The density, volume per atom and degree of spin polarisation near the Fermi level of crystals that contain rhenium

We calculated the density, volume per atom and degree of spin polarisation near the Fermi level of 18 crystals that contain rhenium using PBEsol as implemented in VASP. The table below collects the values.

```
crystal     structure  density (g/cm³)  volume per atom (Å³)  degree of spin polarisation (%)
MnAl2RePb2      P-4m2            10.35                  19.0                             32.6
MnAl2ReSn2      P-4m2             8.24                  17.9                             31.1
ErPt4Re         F-43m            18.71                  16.8                             46.2
MnAl2ReGe2      P-4m2             7.81                  15.6                             24.3
MnAl2ReSi2      P-4m2             6.52                  14.9                             11.1
MnGa2Pt4Re       R-3m            16.37                  14.7                              8.1
Ga2NiPt4Re       R-3m            16.84                  14.4                              2.0
Ni2ReSn       Heusler            12.87                  13.6                             13.3
InRePb2O6       Fm-3m            10.01                  13.5                             84.3
Co3Pt2Re3        Amm2            17.70                  13.2                             11.7
Co3Pt2Re3       P-6m2            17.82                  13.1                             22.8
Ba2MgReO6       Fm-3m             7.42                  13.0                             36.8
SrCaScReO6      F-43m             6.00                  12.6                             23.0
Mn2ReSnC       P4/mmm            11.43                  12.4                             24.5
Sr2TiReO6       Fm-3m             6.95                  12.1                              5.3
Co5Re3           Pmm2            14.75                  12.0                             22.3
Fe3Ni2Re3        Amm2            14.61                  12.0                             35.3
FeNi5PdRe      P4/mmm            11.51                  11.6                             34.4
```

No clear link between the degree of spin polarisation near the Fermi level and the density emerged from these values. Similar degrees of spin polarisation near the Fermi level did not mean similar densities: Co3Pt2Re3 (P-6m2) and SrCaScReO6 had 22.8 % and 23.0 %, but 17.82 g/cm³ and 6.00 g/cm³. Calculations of this kind did not show whether all of these crystals could actually be made, and some of them existed only on paper.